## Results for point defects in crystals that contain oxygen: distance to the site's neighbours and change in volume per atom

Calculations with PBEsol in GPAW were carried out for 8 point defects in crystals that contain oxygen. The table gives the resulting distance to the site's neighbours and change in volume per atom.

| crystal | crystal structure | defect | mean distance to neighbours (Å) | change in volume (%) |
|---|---|---|---|---|
| SiO2 | P3_221 | 11.1% B | 1.47 | -3.96 |
| CdCO3 | R-3c | 25% B | 1.37 | 0.01 |
| CdO | wurtzite | In-doped, −1% biaxial strain in the (0001) plane, cell of 36 atoms | 2.08 | 0.14 |
| W3MoO12 | P4mm | Ta-doped, cell of 32 atoms | 1.93 | 0.95 |
| HfTiO4 | P2_12_12 | 6.25% F | 2.18 | 1.27 |
| ZnCdO2 | P3m1 | Y-doped, cell of 36 atoms | 2.15 | 2.54 |
| Si3GeO8 | C2 | Sn-doped, cell of 24 atoms | 1.93 | 3.71 |
| GeO2 | rutile | 25% F | 2.20 | 14.04 |

The largest change in volume per atom in the table belongs to GeO2 with 25% F (14.04 %), the smallest to SiO2 with 11.1% B (-3.96 %). As a rule, the crystals whose change in volume per atom is larger are also those whose distance to the site's neighbours is larger. The tendency is not without exceptions. Not every pair follows the trend, however. Sn-doped Si3GeO8 has a larger change in volume per atom than HfTiO4 with 6.25% F, with 3.71 % compared with 1.27 %, but its distance to the site's neighbours of 1.93 Å is smaller than the 2.18 Å of HfTiO4 with 6.25% F.